### Values of minimum direct gap and effective hole mass obtained for crystals of three elements

Using VASP with r2SCAN+rVV10, the minimum direct gap and effective hole mass were computed for 16 crystals of three elements. The table below summarises the results. The crystal structures had been relaxed with r2SCAN before these calculations were made.

```
crystal  structure  minimum direct gap (eV)  hole mass (mₑ)
KHgS          C2/m                     1.33           1.524
BaFe2S4       I4/m                     1.49           1.802
GeSn3O8       Pmmm                     1.52           1.562
TiSnS4         I-4                     1.57           0.928
ZrGeO4        Pmmm                     1.62           2.052
ZnSnO3         R32                     1.86           1.645
TiWO5           Pm                     1.89           1.929
AlBiO3    P6_3/mmc                     1.96           1.210
Bi2TeO6       Cmce                     2.01           2.702
TiGe3O8       C2/m                     2.41           1.436
CsMnI3    P6_3/mmc                     2.79           1.646
TlSbO3         R-3                     2.89           0.819
SnSiO4      I4_1md                     3.24           1.403
CsPbBr3       Pnma                     3.35           1.553
ThTi2O6       C2/c                     3.82           2.351
TlAsF6         R-3                     5.44           3.155
```

Within this table, the minimum direct gap showed no consistent dependence on the effective hole mass. Of the crystals in the table, TlAsF6 had the largest effective hole mass, at 3.155 mₑ, and TlSbO3 the smallest, at 0.819 mₑ. For KHgS and CsPbBr3, the effective hole mass was close (1.524 mₑ and 1.553 mₑ), whereas the minimum direct gap was not: 1.33 eV for KHgS and 3.35 eV for CsPbBr3.